**Crystals of three elements compared by bulk modulus and formation energy**

For 12 crystals of three elements we calculated the bulk modulus and formation energy with rev-vdW-DF2, using CP2K. The results are collected in the table below.

| crystal | structure | bulk modulus (GPa) | formation energy (eV/atom) |
|---|---|---|---|
| Hf3SeS5 | P31m | 42 | -1.7441 |
| TiSeS | P-3m1 | 42 | -1.2112 |
| Sr2Bi2Se5 | P-3m1 | 39 | -1.1479 |
| PtIrSi2 | Pmn2_1 | 204 | -0.6388 |
| WSnS4 | P2/m | 41 | -0.5429 |
| LaSn2Pb | P4/mmm | 50 | -0.5087 |
| Ge4SeS3 | R3m | 42 | -0.4039 |
| Al3SbAs2 | Imm2 | 60 | -0.4033 |
| CdBi4Te7 | P-3m1 | 34 | -0.2822 |
| Al2TeC | R3m | 65 | 0.0096 |
| SiSnTe | P4/nmm | 38 | 0.2086 |
| Si3Sn4C | Pm | 51 | 0.2919 |

The highest bulk modulus in the table belongs to PtIrSi2, and the lowest bulk modulus belongs to CdBi4Te7. Comparing the formation energy column with the bulk modulus column, we find no clear pattern between the two.